# Computed density, net spin moment per atom and density of states near the Fermi level for crystals of two elements

Here are the calculated density, net spin moment per atom and density of states near the Fermi level of 20 crystals of two elements. Method: PBE, run in the unnamed code.

| crystal | structure | density (g/cm³) | net moment per atom (μB) | DOS within 0.2 eV of the Fermi level (states/eV per atom) |
|---|---|---|---|---|
| Au4Ru | R-3m | 17.23 | 0.2 | 0.68 |
| NiPd | C2/m | 10.34 | 0.5 | 1.53 |
| CoF3 | R-3c | 3.90 | 0.7 | 1.06 |
| CoRh | WC type | 10.45 | 1.3 | 1.10 |
| FeNi | Cccm | 8.38 | 1.6 | 0.96 |
| VO2 | P4_2/mnm | 4.62 | 0.3 | 0.51 |
| Pr2O3 | P-3m1 | 7.16 | 0.8 | 1.85 |
| Co3W | P6_3/mmc | 12.94 | 0.2 | 0.65 |
| MnSi2 | I4/mmm | 5.20 | 0.3 | 0.28 |
| CoCu | R-3m | 8.87 | 0.8 | 0.93 |
| Fe5Ni | R-3m | 6.77 | 2.3 | 0.94 |
| TiSi2 | fluorite | 3.28 | 0.1 | 1.06 |
| FePt | CsCl type | 14.56 | 1.7 | 1.34 |
| Ni3Pd | Fm-3m | 9.58 | 0.5 | 1.56 |
| Fe5Co2 | Fmmm | 8.19 | 2.3 | 0.83 |
| Mn2P | P-62m | 6.74 | 1.2 | 0.87 |
| FeSi | P6/mmm | 5.35 | 0.6 | 0.69 |
| FeCo2 | I4/mmm | 8.57 | 1.9 | 0.79 |
| FePd | P4/mmm | 9.72 | 1.6 | 0.69 |
| CoCu | WC type | 8.84 | 0.8 | 0.97 |

In this set, the net spin moment per atom does not follow the density of states near the Fermi level in any clear way. In density of states near the Fermi level, MnSi2 sits at the bottom with 0.28 states/eV per atom. Pr2O3 sits at the top with 1.85 states/eV per atom. Au4Ru and FePd have nearly the same density of states near the Fermi level (0.68 states/eV per atom and 0.69 states/eV per atom). Their net spin moment per atom differs clearly: 0.2 μB against 1.6 μB. PBE usually gives volumes slightly larger than measured, so densities come out slightly too low.